Table of electron affinity, minimum direct gap and ionisation energy for films with (11-20) faces that contain germanium

This table covers 9 films with (11-20) faces that contain germanium. For each one it gives the electron affinity, minimum direct gap and ionisation energy. We calculated these with PBE, using CP2K. Before these calculations, the structures had been relaxed with a different method, PBEsol.

| crystal | crystal structure | film | electron affinity (eV) | minimum direct gap (eV) | ionisation energy (eV) |
|---|---|---|---|---|---|
| Si3Ge(11-20) | R3m | 5.8 Å, H-capped | 3.192 | 1.6 | 4.81 |
| Si2Ge5C(11-20) | P3m1 | 3.8 Å | 4.093 | 0.7 | 4.73 |
| Ge2TeSe(11-20) | R3m | 4.0 Å | 4.097 | 0.7 | 4.72 |
| SiGe2C(11-20) | P3m1 | 7.0 Å | 4.363 | 0.5 | 4.63 |
| SiGe(11-20) | R-3m | 7.9 Å, H-capped | 3.359 | 1.3 | 4.62 |
| Ge2SnTe2Se(11-20) | P3m1 | 4.2 Å | 3.865 | 0.8 | 4.54 |
| SiGe5C2(11-20) | P3m1 | 9.0 Å | 4.326 | 0.2 | 4.51 |
| SnGeSiC(11-20) | P3m1 | 7.4 Å | 4.193 | 0.3 | 4.51 |
| Ge(11-20) | R-3 | 11.1 Å, H-capped | 4.003 | 0.4 | 4.32 |

Of all the crystals, Si3Ge(11-20) has the largest minimum direct gap (1.6 eV). SiGe5C2(11-20) has the smallest minimum direct gap (0.2 eV). The minimum direct gap and the electron affinity tend to move in opposite directions. A crystal with a larger minimum direct gap usually has a smaller electron affinity.

An exception is Ge2TeSe(11-20). Its minimum direct gap is larger than that of Ge(11-20), at 0.7 eV against 0.4 eV. Its electron affinity is larger, though, at 4.097 eV against 4.003 eV. The same happens with SiGe2C(11-20) and SnGeSiC(11-20). SiGe2C(11-20) has a larger minimum direct gap than SnGeSiC(11-20), 0.5 eV compared with 0.3 eV. Its electron affinity is larger, though: 4.363 eV compared with 4.193 eV. Of the crystals in the table, 4 contain carbon. On average, their minimum direct gap is 0.4 eV. For the remaining ones it is 1.0 eV.